### Calculated band gap, density and volume per atom of crystals of space group R-3m that contain selenium

The band gap, density and volume per atom given here for 8 crystals of space group R-3m that contain selenium are calculated values (HSE06, the unnamed code). The column of mean atomic masses follows from the formulas and requires no calculation of the crystals.

```
crystal	mean atomic mass (u)	band gap (eV)	density (g/cm³)	volume per atom (Å³)
CoNiSe2	68.9	0.0	5.97	19.2
Pt4GeSe5	124.8	0.0	11.29	18.4
InCuSe2	84.1	0.0	6.83	20.4
InAuSe2	117.4	0.0	8.81	22.1
Sn2Pb3Se5	125.4	0.3	7.30	28.5
Pb5Te3Se2	157.7	1.0	8.08	32.4
GaCuSe2	72.8	1.0	5.28	22.9
Sn2SeS3	68.8	1.6	4.67	24.5
```

The density tends to increase with the mean atomic mass: crystals whose mean atomic mass is higher mostly have a higher density. Compared with InAuSe2, Sn2Pb3Se5 has a higher mean atomic mass (125.4 u against 117.4 u) and nevertheless a lower density (7.30 g/cm³ against 8.81 g/cm³). The heavier atoms of Sn2Pb3Se5 do not make it denser than InAuSe2, because its volume per atom of 28.5 Å³ is sufficiently larger than the 22.1 Å³ of InAuSe2. Likewise, the mean atomic mass of Pb5Te3Se2 (157.7 u) is higher than that of Pt4GeSe5 (124.8 u), while the density of Pb5Te3Se2 (8.08 g/cm³) is lower than that of Pt4GeSe5 (11.29 g/cm³). The volume per atom is 32.4 Å³ for Pb5Te3Se2 and 18.4 Å³ for Pt4GeSe5. This difference outweighs the higher mean atomic mass of Pb5Te3Se2, which is therefore the less dense of the two. A similar mean atomic mass does not imply a similar density, as seen for Pt4GeSe5 (124.8 u, 11.29 g/cm³) and Sn2Pb3Se5 (125.4 u, 7.30 g/cm³). The density ranges from 4.67 g/cm³ for Sn2SeS3 to 11.29 g/cm³ for Pt4GeSe5.